Calculated minimum optical phonon frequency, lattice parameter a and maximum zone-centre phonon frequency without LO shift of crystals of space group P-4m2 that contain arsenic

I ran PBE calculations in SIESTA for 7 crystals of space group P-4m2 that contain arsenic, and the table gives the resulting minimum optical phonon frequency, lattice parameter a and maximum zone-centre phonon frequency without LO shift.

| crystal | min. optical phonon at Γ (cm⁻¹) | a (Å) | max. phonon at Γ, no LO shift (cm⁻¹) |
|---|---|---|---|
| CdPbAs2 | 37 | 4.478 | 193.2 |
| In2AsP | 48 | 4.313 | 301.6 |
| AlSbAs2 | 50 | 4.209 | 309.9 |
| Ga2AsP | 71 | 4.003 | 349.7 |
| AlInAs2 | 71 | 4.216 | 341.7 |
| Al2SbAs | 82 | 4.249 | 352.8 |
| GaAlAs2 | 88 | 4.078 | 364.4 |

The lattice parameter a ranges from 4.003 Å for Ga2AsP to 4.478 Å for CdPbAs2. On the whole, the lattice parameter a runs against the maximum zone-centre phonon frequency without LO shift: where the maximum zone-centre phonon frequency without LO shift is higher, the lattice parameter a is usually smaller. This does not hold for Al2SbAs and AlSbAs2. Although the maximum zone-centre phonon frequency without LO shift of Al2SbAs is higher (352.8 cm⁻¹ compared with 309.9 cm⁻¹), its lattice parameter a is larger (4.249 Å compared with 4.209 Å).